The table lists the bulk modulus and elastic constant C33 of 8 crystals of three elements, calculated with PET-OMat-S in UPET.

```
crystal	structure	bulk modulus (GPa)	C33 (GPa)
Ag3Au2Bi	R32	83.68	123
InCuTe2	R-3m	57.16	84
Ag3BiS3	R3c	22.36	20
NiIr3Si8	R-3m	167.84	218
ZrNiGe2	P4/nmm	115.03	164
Mn2AuSi	P4/mmm	119.29	120
Sc3AlCu2	P4/mmm	82.59	105
Zn2HgTe3	I-4m2	38.98	53
```

Crystals with a higher bulk modulus tend to have a higher elastic constant C33 as well. The trend does not hold for Mn2AuSi and Ag3Au2Bi. Although the bulk modulus of Mn2AuSi is higher (119.29 GPa versus 83.68 GPa), its elastic constant C33, 120 GPa, is lower than that of Ag3Au2Bi, 123 GPa. The elastic constant C33 spans from 20 GPa for Ag3BiS3 to 218 GPa for NiIr3Si8.